The table collects the calculated outward shift of the neighbours, defect formation energy and maximum shift of a host atom of 12 point defects in crystals that contain ruthenium, obtained with LDA as implemented in VASP 6.6.1.

| crystal | crystal structure | defect | mean outward shift of neighbours (Å) | defect formation energy (eV) | max. shift of a host atom (Å) |
|---|---|---|---|---|---|
| Al6NiRu | P-6m2 | Ni-on-Al antisite (next to 7 Al, 1 Ni and 3 Ru), cell of 32 atoms | −0.096 | −1.04 | 0.29 |
| NiRu | R-3m | Ni-on-Ru antisite, cell of 32 atoms | −0.020 | −0.70 | 0.04 |
| AlRu3 | Fm-3m | Ru vacancy (next to 4 Al and 4 Ru), cell of 31 atoms | −0.204 | 0.30 | 0.27 |
| Ti2TaRu3 | P4/mmm | Ta-on-Ti antisite, cell of 24 atoms | 0.019 | 1.07 | 0.03 |
| TaNbRu6 | P4/mmm | Ru-on-Ta antisite, cell of 32 atoms | −0.056 | 1.18 | 0.06 |
| Ti2NiRuSi2 | R-3m | Si-on-Ni antisite, cell of 24 atoms | 0.101 | 1.27 | 0.16 |
| RuSi | P2_13 | Si vacancy, cell of 31 atoms | −0.043 | 1.82 | 0.10 |
| CoIrRu | P3m1 | Ru vacancy, cell of 26 atoms | −0.007 | 2.19 | 0.07 |
| SrRuO3 | Cmcm | Ru vacancy, cell of 29 atoms | 0.244 | 3.14 | 0.36 |
| NbAlRu2 | P4/mmm | Al vacancy, cell of 31 atoms | 0.013 | 3.67 | 0.07 |
| Ba2Sr2RuMoO8 | Amm2 | Ba vacancy (site 1 of 2), cell of 27 atoms | 0.044 | 5.19 | 0.15 |
| Ru2B3 | P6_3/mmc | Ru-on-B antisite (6-fold site), cell of 40 atoms | 0.177 | 8.23 | 0.18 |

The highest defect formation energy in the table is found for the Ru-on-B antisite in Ru2B3 (8.23 eV), and the lowest defect formation energy for the Ni-on-Al antisite in Al6NiRu (−1.04 eV). A broad positive relation between outward shift of the neighbours and defect formation energy is seen: the crystals with a larger outward shift of the neighbours mostly show a higher defect formation energy. Counter to the trend, the Ta-on-Ti antisite in Ti2TaRu3 shows a defect formation energy of 1.07 eV, which is lower than the 1.82 eV found for the Si vacancy in RuSi, even though the Ta-on-Ti antisite in Ti2TaRu3 has the larger outward shift of the neighbours (0.019 Å against −0.043 Å). The 3 crystals that contain nickel have a mean defect formation energy of −0.16 eV, compared with 2.98 eV for the remaining crystals.

All defects considered are neutral. Their energies are given for atoms exchanged with the pure elements.